## Computed formation energy, density of states near the Fermi level and Fermi velocity for crystals that contain nickel

The data set covers 13 crystals that contain nickel. For each of them it gives the formation energy, density of states near the Fermi level and Fermi velocity, calculated with PBEsol using VASP.

<table>
<tr><th>crystal</th><th>structure</th><th>formation energy (eV/atom)</th><th>DOS within 0.2 eV of the Fermi level (states/eV per atom)</th><th>mean Fermi velocity (×10⁵ m/s)</th></tr>
<tr><td>Ni3Pd</td><td>Imm2</td><td>0.0811</td><td>1.953</td><td>1.91</td></tr>
<tr><td>NiReAs</td><td>half-Heusler</td><td>0.6674</td><td>1.297</td><td>1.87</td></tr>
<tr><td>Mn2NiCu</td><td>R3m</td><td>0.0503</td><td>1.232</td><td>2.43</td></tr>
<tr><td>CoNiRu2</td><td>P3m1</td><td>0.1179</td><td>1.205</td><td>3.06</td></tr>
<tr><td>CoNiPd2</td><td>Cm</td><td>0.0484</td><td>1.150</td><td>2.70</td></tr>
<tr><td>AlCoNi2</td><td>R-3m</td><td>-0.1159</td><td>0.946</td><td>2.94</td></tr>
<tr><td>Fe2NiPt</td><td>P4/mmm</td><td>-0.1457</td><td>0.671</td><td>4.10</td></tr>
<tr><td>Ni2AuPb</td><td>Heusler</td><td>0.1041</td><td>0.621</td><td>5.69</td></tr>
<tr><td>Ni2BiAs</td><td>P-6m2</td><td>-0.1346</td><td>0.609</td><td>5.60</td></tr>
<tr><td>NiPtS2</td><td>P-3m1</td><td>-0.1835</td><td>0.607</td><td>3.36</td></tr>
<tr><td>MnAlNiIr</td><td>Pmmm</td><td>-0.4317</td><td>0.441</td><td>4.05</td></tr>
<tr><td>NiH</td><td>rock salt</td><td>-0.1468</td><td>0.392</td><td>4.33</td></tr>
<tr><td>MnNiSb</td><td>half-Heusler</td><td>-0.1767</td><td>0.244</td><td>8.07</td></tr>
</table>

Of all entries, NiReAs has the highest formation energy (0.6674 eV/atom) and MnAlNiIr the lowest (-0.4317 eV/atom). Across the table, a higher density of states near the Fermi level is mostly found in crystals whose formation energy is higher. Against this tendency, Ni2AuPb has a higher formation energy than CoNiPd2 (0.1041 eV/atom against 0.0484 eV/atom) but a lower density of states near the Fermi level (0.621 states/eV per atom against 1.150 states/eV per atom).